### Crystals that contain platinum: density of states near the Fermi level and formation energy

The table below lists the density of states near the Fermi level and formation energy of 7 crystals that contain platinum, as calculated with PBEsol in VASP.

```
crystal      structure  DOS within 0.2 eV of the Fermi level (states/eV per atom)  formation energy (eV/atom)
TiPt              Pmma                                                        1.0                       -0.95
PtIrSi2         P2_1/m                                                        0.1                       -0.79
YPt2PbP         P4/nmm                                                        0.4                       -0.65
PtMoSi            I4mm                                                        0.9                       -0.29
PtGe4Te2Se3        R3m                                                        0.6                       -0.13
Cu5Pt            P-3m1                                                        0.3                       -0.03
PtRu3             Immm                                                        1.4                        0.41
```

Knowing the formation energy of a crystal in this table does not allow a reliable estimate of its density of states near the Fermi level.